Maximum shift of a host atom, defect formation energy and outward shift of the neighbours across point defects in crystals that contain hafnium

The table below lists the maximum shift of a host atom, defect formation energy and outward shift of the neighbours of 8 point defects in crystals that contain hafnium, all calculated with PET-MAD-S 1.6 in UPET.

| crystal | crystal structure | defect | max. shift of a host atom (Å) | defect formation energy (eV) | mean outward shift of neighbours (Å) |
|---|---|---|---|---|---|
| Hf8N5 | P-4m2 | Hf vacancy (site 4 of 4), cell of 25 atoms | 0.075 | 1.10 | 0.06 |
| HfTiO4 | P-42_1m | Hf-on-Ti antisite, cell of 24 atoms | 0.118 | −1.18 | 0.08 |
| Hf2TiC3 | P-3m1 | Ti-on-Hf antisite, cell of 24 atoms | 0.052 | 0.29 | −0.05 |
| ZrHf2Ta3N6 | P3m1 | Hf vacancy (site 2 of 2), cell of 47 atoms | 0.061 | 1.95 | 0.06 |
| Zr3HfN4 | C2/m | Zr vacancy (site 1 of 3), cell of 31 atoms | 0.107 | 2.47 | 0.07 |
| Hf2TiCN2 | P-3m1 | Ti vacancy, cell of 23 atoms | 0.099 | 3.59 | 0.10 |
| Hf3NbN4 | Pm-3m | N vacancy (next to 4 Hf and 2 Nb), cell of 31 atoms | 0.077 | 2.29 | −0.03 |
| HfTiN2 | P4/mmm | Ti vacancy, cell of 31 atoms | 0.095 | 2.21 | 0.09 |

On the whole, outward shift of the neighbours and maximum shift of a host atom rise together here. Where the outward shift of the neighbours is larger, the maximum shift of a host atom is usually larger as well. Compare the Ti vacancy in Hf2TiCN2 with the Hf-on-Ti antisite in HfTiO4. Although the Ti vacancy in Hf2TiCN2 has the larger outward shift of the neighbours, 0.10 Å against 0.08 Å, its maximum shift of a host atom of 0.099 Å is smaller than that of the Hf-on-Ti antisite in HfTiO4, 0.118 Å. The largest maximum shift of a host atom in the table belongs to the Hf-on-Ti antisite in HfTiO4 (0.118 Å). The smallest belongs to the Ti-on-Hf antisite in Hf2TiC3 (0.052 Å).

These are neutral defects, with energies given for exchange of atoms with the pure elements.